A look at distance to the site's neighbours and change in volume per atom across point defects in crystals that contain germanium

This table lists distance to the site's neighbours and change in volume per atom for 16 point defects in crystals that contain germanium, all calculated with PBEsol in GPAW.

\begin{tabular}{lrrrr}
\hline
crystal & crystal structure & defect & mean distance to neighbours (Å) & change in volume (\%) \\
\hline
ZrHfGe2O8 & I-4 & F-doped, cell of 24 atoms & 2.078 & 2.35 \\
GeO2 & rutile & 12.5\% F & 2.104 & 7.18 \\
Ge3N4 & I-43d & 8.33\% Bi & 2.173 & 4.27 \\
Si7Ge & P-4m2 & Co-doped, cell of 32 atoms & 2.210 & -1.33 \\
Si3Ge5 & P3m1 & 20\% P & 2.331 & -3.13 \\
SiGe7 & P3m1 & 3.57\% Ga & 2.428 & 0.01 \\
Si2Ge3C & P3m1 & 16.7\% Al & 2.433 & -0.40 \\
Ge3TeSeS & Cm & P-doped, cell of 24 atoms & 2.649 & -2.60 \\
Si3Ge4Sn & Amm2 & Sb-doped, cell of 32 atoms & 2.652 & 1.88 \\
Ge3Sn & P-6m2 & 25\% In & 2.667 & -0.21 \\
Si2Ge9C & P3m1 & Bi-doped, cell of 36 atoms & 2.690 & 2.42 \\
SiGeSn2 & P3m1 & In-doped, cell of 32 atoms & 2.692 & 1.09 \\
SiGe3 & C2/m & 16.7\% Bi & 2.736 & 9.96 \\
ZnCu2GeSe4 & I-42m & Pb-doped, cell of 32 atoms & 2.839 & 5.08 \\
Ti3NbSi2Ge2 & Pmmm & 25\% Sb & 2.893 & 4.20 \\
Ge4Te3S & Pm & 16.7\% Bi & 2.982 & 0.72 \\
\hline
\end{tabular}

If you try to line up change in volume per atom against distance to the site's neighbours here, no pattern really shows up. If you only looked at change in volume per atom, you'd call Ge3N4 with 8.33% Bi (4.27 %) and Ti3NbSi2Ge2 with 25% Sb (4.20 %) alike. Their distance to the site's neighbours of 2.173 Å and 2.893 Å says otherwise.